# Computed values of distance to the site's neighbours and change in volume per atom for bismuth-doped crystals that contain nitrogen

The table lists the distance to the site's neighbours and change in volume per atom of 7 bismuth-doped crystals that contain nitrogen, as calculated with PBE in GPAW.

```
crystal   crystal structure                      defect  mean distance to neighbours (Å)  change in volume (%)
SiGe5N8                 I-4  Bi-doped, cell of 28 atoms                             2.17                  4.85
Si2GeN4                  Cc  Bi-doped, cell of 28 atoms                             2.17                  4.84
Ge2SiN4               I-42d  Bi-doped, cell of 28 atoms                             2.19                  4.72
MnSiN2               Pna2_1  Bi-doped, cell of 32 atoms                             2.25                  4.50
Si3Ge3N8                 Pm  Bi-doped, cell of 28 atoms                             2.12                  4.24
Ge3N4                P6_3/m  Bi-doped, cell of 28 atoms                             2.16                  3.75
SiGeSnN4                 Cm  Bi-doped, cell of 28 atoms                             2.24                  2.62
```

Of all crystals listed, Bi-doped SiGe5N8 has the largest change in volume per atom (4.85 %), while Bi-doped SiGeSnN4 has the smallest (2.62 %). Knowing the change in volume per atom of a crystal in this table gives no clear indication of its distance to the site's neighbours.